14 crystals that contain iridium are listed below with their c-axis Drude plasma energy, mean nearest-neighbour distance and c-axis phonon-limited resistivity at 300 K. All values were calculated with PBEsol in the unnamed plane-wave code.

| crystal | c-axis Drude plasma energy (eV) | mean nearest-neighbour distance (Å) | c-axis phonon-limited resistivity at 300 K (μΩ cm) |
|---|---|---|---|
| TiIr2W (P4/mmm) | 6.2 | 2.7261 | 22.7 |
| CuIr (WC type) | 4.4 | 2.6275 | 29.8 |
| PtIr (WC type) | 7.1 | 2.7406 | 17.3 |
| TiIr3 (I4/mmm) | 5.2 | 2.7123 | 19.7 |
| AlCuIr (P3m1) | 5.0 | 2.5387 | 19.1 |
| In2Ir (P4/mmm) | 5.6 | 2.7844 | 8.6 |
| IrRu5 (P-6m2) | 8.0 | 2.6269 | 7.1 |
| ScIrSi3 (I4mm) | 3.6 | 2.4343 | 43.2 |
| IrRu3 (P-6m2) | 7.2 | 2.6303 | 8.2 |
| CuAgRhIr (P3m1) | 5.3 | 2.6435 | 12.9 |
| Al2Ir (P4/mmm) | 5.5 | 2.5443 | 15.7 |
| SrIrGe3 (I4mm) | 4.6 | 2.5961 | 19.7 |
| NiIr (R-3m) | 7.4 | 2.5622 | 9.6 |
| Al2RhIr (P3m1) | 3.6 | 2.4961 | 39.2 |

Where the c-axis Drude plasma energy is higher, the c-axis phonon-limited resistivity at 300 K is usually lower. One case against the trend: for TiIr2W the c-axis Drude plasma energy is 6.2 eV and the c-axis phonon-limited resistivity at 300 K is 22.7 μΩ cm, for AlCuIr the c-axis Drude plasma energy is 5.0 eV and the c-axis phonon-limited resistivity at 300 K is 19.1 μΩ cm. The higher c-axis Drude plasma energy here comes with the higher c-axis phonon-limited resistivity at 300 K. PtIr and In2Ir also go against the tendency. The c-axis Drude plasma energy of PtIr is higher (7.1 eV vs. 5.6 eV), but its c-axis phonon-limited resistivity at 300 K (17.3 μΩ cm) is higher than that of In2Ir (8.6 μΩ cm).